# Calculated band gap and electron affinity for films that contain arsenic

Listed here are 7 films that contain arsenic together with their band gap and electron affinity. The values come from PBE+D3(BJ) calculations run in PySCF. The structures used here come from an earlier relaxation with PBEsol.

| crystal | crystal structure | film | band gap (eV) | electron affinity (eV) |
|---|---|---|---|---|
| In2AsN(110) | – | 9 Å, N at the surface | 0.164 | 4.67 |
| AsP(11-20) | R3m | 5.4 Å | 0.337 | 4.57 |
| In3SbAsP(11-20) | P3m1 | 6.5 Å | 0.409 | 4.42 |
| Al2B3As5(11-20) | R3m | 7.2 Å | 0.643 | 4.32 |
| In2AsP(110) | – | 9 Å, P at the surface | 0.940 | 4.26 |
| Al2AsP(010) | Pmc2_1 | 6.8 Å | 1.432 | 3.82 |
| In2SbAs(110) | – | 9 Å, Sb at the surface | 0.653 | 3.74 |

The largest electron affinity in the table belongs to In2AsN(110), at 4.67 eV, and the smallest to In2SbAs(110), at 3.74 eV. On the whole, the band gap and the electron affinity move in opposite directions: a larger band gap mostly goes with a smaller electron affinity. For In2AsP(110) and In2SbAs(110), the relation is reversed. The band gap of In2AsP(110) is larger (0.940 eV against 0.653 eV), but its electron affinity is larger (4.26 eV against 3.74 eV).